The table lists mean nearest-neighbour distance and formation energy for 11 crystals that contain platinum, calculated with PET-MAD-S 1.6 in UPET 0.3.1.

| crystal | mean nearest-neighbour distance (Å) | formation energy (eV/atom) |
|---|---|---|
| Au3Pt (I4/mmm) | 2.8870 | 0.0311 |
| PtSn4 (Ccce) | 2.7987 | -0.2239 |
| Pt3Rh (Cu3Au type) | 2.7664 | -0.0427 |
| Nb2PtW (Amm2) | 2.7490 | -0.2117 |
| PtRh3 (Imm2) | 2.7132 | -0.0046 |
| PtRu2W (Amm2) | 2.6628 | -0.1002 |
| CsPt2Se3 (R-3m) | 2.6580 | -0.7819 |
| Ti4PdPt3Ge4 (P-43m) | 2.5661 | -0.8838 |
| Al6Cu3Pt (Pm) | 2.4625 | -0.4312 |
| PdPt7Si7Ge (Pm) | 2.4358 | -0.6524 |
| Ag2PtF6 (P-3m1) | 2.0837 | -1.4577 |

Au3Pt shows the highest formation energy here (0.0311 eV/atom), while Ag2PtF6 shows the lowest (-1.4577 eV/atom). A larger mean nearest-neighbour distance mostly goes with a higher formation energy. One case against the tendency is PtSn4 versus PtRh3: mean nearest-neighbour distance 2.7987 Å against 2.7132 Å, but formation energy -0.2239 eV/atom against -0.0046 eV/atom, so the formation energy of PtSn4 is lower.